## Calculated lattice parameter c and band gap of crystals with the rutile structure

Calculations with rev-vdW-DF2 in Quantum ESPRESSO gave the lattice parameter c and band gap shown here. The table contains 7 crystals with the rutile structure. The mean atomic mass follows directly from the formula of each crystal.

| crystal | c (Å) | band gap (eV) | mean atomic mass (u) |
|---|---|---|---|
| GeF2 | 3.5533 | 3.0 | 36.88 |
| Li2S | 3.9095 | 2.7 | 15.31 |
| MgC2 | 4.9456 | 2.5 | 16.11 |
| Na2S | 4.4257 | 1.8 | 26.01 |
| Cs2S | 5.5206 | 0.7 | 99.29 |
| MgSi2 | 5.3785 | 0.0 | 26.82 |
| MgGe2 | 5.2698 | 0.0 | 56.52 |

The band gap mostly falls as the lattice parameter c rises. Crystals with a larger lattice parameter c usually show a smaller band gap. Cs2S and MgGe2 form an exception. The lattice parameter c of Cs2S is 5.5206 Å, against 5.2698 Å for MgGe2. The band gap of Cs2S is 0.7 eV, which is larger than the 0.0 eV of MgGe2. The largest lattice parameter c in the table belongs to Cs2S, at 5.5206 Å. The smallest belongs to GeF2, at 3.5533 Å.